Calculated maximum atomic spin moment, mean nearest-neighbour distance, surface energy and work function of films with (100) faces

The table lists maximum atomic spin moment, mean nearest-neighbour distance, surface energy and work function for 10 films with (100) faces, calculated with PBEsol in the unnamed plane-wave code.

```
crystal	crystal structure	film	max. spin moment of an atom (μB)	mean nearest-neighbour distance (Å)	surface energy (J/m²)	work function (eV)
KMnCoAs2(100)	I-4m2	7.6 Å	3.0	2.50	1.000	3.79
Nd2CuO4(100)	I4/mmm	5.8 Å	2.8	2.10	1.196	3.33
Sr2HfRuO6(100)	I4/m	8.4 Å	1.0	2.05	1.371	4.29
LaFeSi(100)	P4/nmm	4.0 Å	1.2	2.38	1.415	2.95
YMnAl(100)	P4/nmm	8.4 Å	2.5	2.55	1.472	3.66
CaFe2As2(100)	I4/mmm	7.9 Å	1.7	2.41	1.593	4.10
CaCo2P2(100)	I4/mmm	3.8 Å	0.0	2.26	1.632	4.06
Fe3CoNi3(100)	Imm2	4.9 Å	2.9	2.38	2.728	4.38
MnFe5(100)	C2/m	13.6 Å	2.4	2.36	3.147	4.37
FeCoB2(100)	Pmn2_1	7.5 Å	1.8	1.92	3.416	5.15
```

Of all entries, FeCoB2(100) has the highest surface energy (3.416 J/m²) and KMnCoAs2(100) the lowest (1.000 J/m²). As work function rises, surface energy mostly rises too. Against this tendency, the work function of KMnCoAs2(100) exceeds that of LaFeSi(100) (3.79 eV against 2.95 eV), while its surface energy is lower: 1.000 J/m² against 1.415 J/m². Another exception: Sr2HfRuO6(100) has a larger work function than YMnAl(100) (4.29 eV against 3.66 eV) and still a lower surface energy (1.371 J/m² against 1.472 J/m²). The 5 entries that contain iron average 2.460 J/m² in surface energy, against 1.334 J/m² for all other entries. The work function of Sr2HfRuO6(100) (4.29 eV) is close to that of MnFe5(100) (4.37 eV). Their surface energies, 1.371 J/m² and 3.147 J/m², are not.